**Formation energy, volume per atom and density of crystals of space group P6_3/mmc**

This table contains calculated values of the formation energy, volume per atom and density for 9 crystals of space group P6_3/mmc. The calculations were made with MACE-MPA-0 in MACE.

| crystal | formation energy (eV/atom) | volume per atom (Å³) | density (g/cm³) |
|---|---|---|---|
| TaB2 | −0.6772 | 9.7 | 11.5 |
| Fe2Pb | 0.5759 | 16.1 | 11.0 |
| Gd2In | −0.3834 | 28.9 | 8.2 |
| ZrAlNi2 | −0.6383 | 14.7 | 6.7 |
| Cr2AlGe | 0.1680 | 13.7 | 6.1 |
| V4ZnC3 | −0.4724 | 10.5 | 6.0 |
| CrP | −0.1162 | 15.5 | 4.5 |
| RbLiTe2 | −0.7154 | 39.3 | 3.7 |
| KLiO | −1.4414 | 14.2 | 2.4 |

The volume per atom ranges from 9.7 Å³ for TaB2 to 39.3 Å³ for RbLiTe2. No clear relation between the density and the volume per atom is seen in this table. The density equals the mean atomic mass over the volume per atom, converted to g/cm³ by a factor of 1.6605 when the mass is given in u and the volume in Å³.